# Computed band gap, electron affinity and ionisation energy for films with (110) faces

The table below gives band gap, electron affinity and ionisation energy for 9 films with (110) faces. All values were obtained from HSE06 calculations carried out in VASP. The calculations start from structures that had been relaxed with r2SCAN.

```
crystal       crystal structure    film  band gap (eV)  electron affinity (eV)  ionisation energy (eV)
GaSb(110)           zinc blende   8.6 Å          1.194                   3.722                    4.92
YPtSb(110)         half-Heusler   4.6 Å          0.526                   3.063                    3.59
ZnSnAs2(110)              I-42d   4.1 Å          1.556                   3.974                    5.53
YScInN3(110)               I4mm   4.7 Å          1.549                   2.573                    4.12
SnPbTe2(110)             P4/mmm   6.4 Å          1.251                   3.227                    4.48
In2SbAs(110)              I-42d   8.9 Å          1.362                   3.724                    5.09
TlCuSe2(110)              I-42d   6.2 Å          0.838                   4.636                    5.47
TiSnS4(110)                Imma   5.0 Å          1.834                   4.799                    6.63
AlSb(110)           zinc blende  13.1 Å          1.313                   3.963                    5.28
```

Crystals with a larger electron affinity tend to have a higher ionisation energy as well, although the trend is not strict. An example that departs from the trend is YPtSb(110). Its electron affinity of 3.063 eV lies above the 2.573 eV of YScInN3(110), yet its ionisation energy is lower: 3.59 eV against 4.12 eV. The highest ionisation energy in the table belongs to TiSnS4(110) (6.63 eV), and the lowest to YPtSb(110) (3.59 eV).